# Calculated minimum direct gaps of crystals of space group R-3m that contain oxygen

The table below lists the minimum direct gaps of 12 crystals of space group R-3m that contain oxygen, as calculated with LDA in GPAW. The crystal structures used here had previously been relaxed with r2SCAN. The mean atomic mass listed for each crystal is fixed by its formula rather than computed.

| crystal | mean atomic mass (u) | minimum direct gap (eV) |
|---|---|---|
| InCuO2 | 53 | 0.7 |
| NaCoO2 | 28 | 0.8 |
| B6O | 12 | 1.9 |
| ScAgO2 | 46 | 2.7 |
| SnSiO4 | 35 | 2.7 |
| LaAgO2 | 70 | 3.0 |
| YAgO2 | 57 | 3.0 |
| Sr3Nb2O8 | 44 | 4.1 |
| Ba3Ta2O8 | 69 | 4.4 |
| YOF | 41 | 4.9 |
| Ba3P2O8 | 46 | 5.2 |
| Sr3P2O8 | 35 | 5.6 |

For the crystals listed here, the mean atomic mass and the minimum direct gap appear to be unrelated. The minimum direct gaps range from 0.7 eV for InCuO2 to 5.6 eV for Sr3P2O8.